Here we look at 9 films with (100) faces that contain boron. Their work function and maximum atomic spin moment were calculated with PBEsol in GPAW and are given in the table.

| crystal | crystal structure | film | work function (eV) | max. spin moment of an atom (μB) |
|---|---|---|---|---|
| FeCoB2(100) | Pmn2_1 | 6.0 Å | 5.151 | 1.8 |
| MnCoB2(100) | Pmn2_1 | 4.5 Å | 5.075 | 2.6 |
| Ti3BSe2(100) | – | 10 Å, B at the surface | 5.043 | 0.2 |
| Mn3BP2(100) | – | 8 Å, B at the surface | 4.987 | 2.0 |
| MnFeB2(100) | Pmn2_1 | 4.4 Å | 4.890 | 2.5 |
| Mn2AlB2(100) | Cmmm | 4.3 Å | 4.638 | 2.2 |
| Cr2AlB2(100) | Cmmm | 5.8 Å | 4.316 | 1.8 |
| CeNi2B2C(100) | I4/mmm | 5.4 Å | 3.924 | 0.7 |
| Mn2B(100) | I4/mcm | 5.0 Å | 3.746 | 2.6 |

In this table the maximum atomic spin moment and the work function are not related in any clear way. FeCoB2(100) has the largest work function here, 5.151 eV, while Mn2B(100) has the smallest work function, 3.746 eV.